### Estimated Vickers hardness, Poisson's ratio and density for crystals of 5 elements: calculated values

For 9 crystals of 5 elements, we calculated estimated Vickers hardness, Poisson's ratio and density with PET-OMat-S as implemented in UPET 0.3.1, and the results are collected below.

```
crystal             estimated Vickers hardness (GPa)  Poisson's ratio  density (g/cm³)
Al3In5Sb6AsP (Pm)                                  3            0.277              4.9
AlGaIn2BSb5 (C2)                                   4            0.276              5.3
AlGa3InSb4As (Cm)                                  4            0.255              5.1
Ga3In3SbAs4P (Pm)                                  4            0.266              5.1
AlGa3In4As4P4 (P1)                                 5            0.261              4.6
Al2Ga2SbAsP2 (P-4)                                 6            0.244              4.0
Al5Ga2InAs2P6 (P1)                                 6            0.260              3.4
Al3Ga2In3P3N5 (Cm)                                 8            0.282              4.7
Al3GaB2AsP5 (Cm)                                   9            0.243              3.1
```

The density and the estimated Vickers hardness tend to move in opposite directions: where the density is higher, the estimated Vickers hardness is mostly lower. The tendency does not hold for AlGaIn2BSb5 compared with Al3In5Sb6AsP. Although the density of AlGaIn2BSb5 is higher, at 5.3 g/cm³ against 4.9 g/cm³, its estimated Vickers hardness of 4 GPa is higher than the 3 GPa of Al3In5Sb6AsP. The highest density in the table belongs to AlGaIn2BSb5 (5.3 g/cm³), the lowest to Al3GaB2AsP5 (3.1 g/cm³).